In the following table, 7 sheets that contain bismuth are compared by their ionisation energy, band gap and electron affinity, as calculated with PBE in PySCF 2.15.1. The crystal structures were relaxed beforehand with r2SCAN.

```
crystal       ionisation energy (eV)  band gap (eV)  electron affinity (eV)
Bi2Sb4Se9                        5.5          0.541                   4.962
Bi2Sb4Te9                        5.1          0.680                   4.436
Bi2Sb4TeSe8                      5.5          0.586                   4.926
Bi2Te3                           5.4          0.904                   4.505
Bi2S3                            6.4          1.063                   5.307
Bi2Se3                           5.9          0.873                   5.060
Bi2Sb4Te6Se3                     5.2          0.603                   4.588
```

Crystals with a larger electron affinity generally have a higher ionisation energy as well. The tendency does not hold for Bi2Sb4Te6Se3 and Bi2Te3: Bi2Sb4Te6Se3 has the larger electron affinity of the two, 4.588 eV against 4.505 eV, but its ionisation energy, 5.2 eV, is lower than that of Bi2Te3, 5.4 eV.